Values of Poisson's ratio and mean nearest-neighbour distance for 13 crystals of space group Pm-3m. They were calculated in Quantum ESPRESSO 7.5 with PBE.

| crystal | Poisson's ratio | mean nearest-neighbour distance (Å) |
|---|---|---|
| Bi | 0.3366 | 3.2736 |
| SnPb3Te4 | 0.2412 | 3.2633 |
| Ca3GeP | 0.2439 | 2.9146 |
| CsNa3F4 | 0.2798 | 2.6628 |
| Ca3GeN | 0.2234 | 2.6082 |
| Ca3CO | 0.1856 | 2.4517 |
| YIn3N4 | 0.2415 | 2.3861 |
| Hf4C3N | 0.1934 | 2.3126 |
| Zr3NbN4 | 0.2619 | 2.2751 |
| Hf3TiN4 | 0.2451 | 2.2430 |
| ScGa3N4 | 0.2272 | 2.1761 |
| Ni3PbC | 0.3870 | 2.1404 |
| TiO | 0.3892 | 2.0403 |

For mean nearest-neighbour distance, the top value is 3.2736 Å, for Bi. The bottom value is 2.0403 Å, for TiO. In this table, Poisson's ratio and mean nearest-neighbour distance show no clear relation. For SnPb3Te4 and Hf3TiN4, the Poisson's ratio is close (0.2412, 0.2451). The mean nearest-neighbour distance is 3.2633 Å for SnPb3Te4 and 2.2430 Å for Hf3TiN4.